Listed below are the ionisation energy, band gap and electron affinity of 16 films with (11-20) faces. None of the values is taken from experiment: each was calculated with HSE06, with VASP used for the runs. The crystal structures had been relaxed with PBEsol before these calculations were made.

| crystal | crystal structure | film | ionisation energy (eV) | band gap (eV) | electron affinity (eV) |
|---|---|---|---|---|---|
| KLuF4(11-20) | R-3m | 5.9 Å | 9.95 | 8.300 | 1.6 |
| CsRbSnF6(11-20) | P3m1 | 12.4 Å | 9.71 | 7.352 | 2.4 |
| CsRbTiF6(11-20) | P3m1 | 6.0 Å | 9.22 | 7.166 | 2.1 |
| YAlO3(11-20) | R-3c | 10.5 Å | 7.65 | 5.665 | 2.0 |
| KScO2(11-20) | R-3m | 9.6 Å | 4.74 | 3.688 | 1.0 |
| AlH3(11-20) | R-3c | 8.8 Å | 7.23 | 3.267 | 4.0 |
| GaAlAs2(11-20) | P3m1 | 4.0 Å | 6.09 | 2.628 | 3.5 |
| Pb3SeS2(11-20) | P-3m1 | 4.2 Å | 5.23 | 2.329 | 2.9 |
| In2AsP(11-20) | R3m | 4.2 Å | 5.62 | 2.304 | 3.3 |
| Hg2SeS(11-20) | P3m1 | 6.4 Å | 6.19 | 2.010 | 4.2 |
| InAlSb2(11-20) | R3m | 4.5 Å | 5.38 | 1.889 | 3.5 |
| Mg3Te2S(11-20) | P-3m1 | 8.0 Å | 5.37 | 1.874 | 3.5 |
| Hg3Te2Se(11-20) | P3m1 | 9.1 Å | 5.45 | 1.241 | 4.2 |
| AlGaInSb3(11-20) | P3m1 | 6.6 Å | 5.10 | 0.554 | 4.5 |
| Al2GaSb3(11-20) | P3m1 | 6.5 Å | 5.21 | 0.468 | 4.7 |
| PbS(11-20) | NiAs type | 10.2 Å | 4.45 | 0.217 | 4.2 |

The ionisation energy and the band gap are seen to rise together in most cases, so that crystals with a higher ionisation energy tend to show a larger band gap. Exceptions do occur. For Hg3Te2Se(11-20), an ionisation energy of 5.45 eV is found together with a band gap of 1.241 eV, and for KScO2(11-20), an ionisation energy of 4.74 eV together with a band gap of 3.688 eV. Thus Hg3Te2Se(11-20) has the higher ionisation energy, but its band gap is smaller.

The highest ionisation energy in the table is found for KLuF4(11-20), at 9.95 eV, and the lowest ionisation energy for PbS(11-20), at 4.45 eV. The 3 crystals that contain fluorine have a mean ionisation energy of 9.63 eV, whereas the mean for the others is 5.67 eV.